I ran PET-OMat-S calculations in UPET for 7 crystals that contain bismuth, and the table gives the resulting volume per atom, minimum optical phonon frequency and maximum zone-centre phonon frequency without LO shift.

| crystal | structure | volume per atom (Å³) | min. optical phonon at Γ (cm⁻¹) | max. phonon at Γ, no LO shift (cm⁻¹) |
|---|---|---|---|---|
| AlRuBi2O6 | P4/mmm | 11.7 | -187.50 | 667 |
| TiFeBi2O6 | R-3 | 13.0 | 78.81 | 644 |
| Ti2BiSbO6 | Cm | 14.0 | 37.63 | 676 |
| MgZr2TiBi2 | Immm | 23.0 | 50.07 | 283 |
| NiAuSn6Bi2 | P2 | 26.0 | 36.83 | 161 |
| GaInBiP | Pmm2 | 29.7 | 44.98 | 276 |
| Ca2BiBr | P-6m2 | 34.5 | 36.51 | 224 |

There was a general tendency for a larger volume per atom to go with a lower maximum zone-centre phonon frequency without LO shift. Ti2BiSbO6 and AlRuBi2O6 did not fit this. The volume per atom of Ti2BiSbO6 was larger (14.0 Å³ against 11.7 Å³), but its maximum zone-centre phonon frequency without LO shift was higher, 676 cm⁻¹ against 667 cm⁻¹. In terms of maximum zone-centre phonon frequency without LO shift, Ti2BiSbO6 was at the top with 676 cm⁻¹ and NiAuSn6Bi2 at the bottom with 161 cm⁻¹. Where the phonon table showed a negative frequency, this was the usual way of writing an imaginary frequency, and it showed that the structure was not stable in this form.